The table below lists the calculated mean nearest-neighbour distance and shear modulus of 9 crystals of space group P2_1/c. All values were obtained with PET-OMAD-S in UPET.

| crystal | mean nearest-neighbour distance (Å) | shear modulus (GPa) |
|---|---|---|
| CaMgTe4 | 2.86 | 13 |
| WSe3 | 2.45 | 25 |
| MgBeTe4 | 2.68 | 31 |
| Pt5Te4 | 2.58 | 35 |
| MgBeSe4 | 2.44 | 42 |
| MgBeS4 | 2.20 | 50 |
| Ca2ZnWO6 | 2.01 | 61 |
| TiMoN | 2.02 | 91 |
| ZrSnO4 | 2.07 | 92 |

A higher shear modulus usually goes along with a smaller mean nearest-neighbour distance, although the pattern is not strict. One departure from the rule concerns ZrSnO4 and Ca2ZnWO6. Although ZrSnO4 has the higher shear modulus (92 GPa, compared with 61 GPa), its mean nearest-neighbour distance of 2.07 Å is larger than the 2.01 Å of Ca2ZnWO6. Among these crystals, ZrSnO4 has the highest shear modulus, at 92 GPa, and CaMgTe4 the lowest, at 13 GPa. The shear modulus decreases without interruption in the series MgBeS4 50 GPa, MgBeSe4 42 GPa, MgBeTe4 31 GPa, in which one element descends through its group.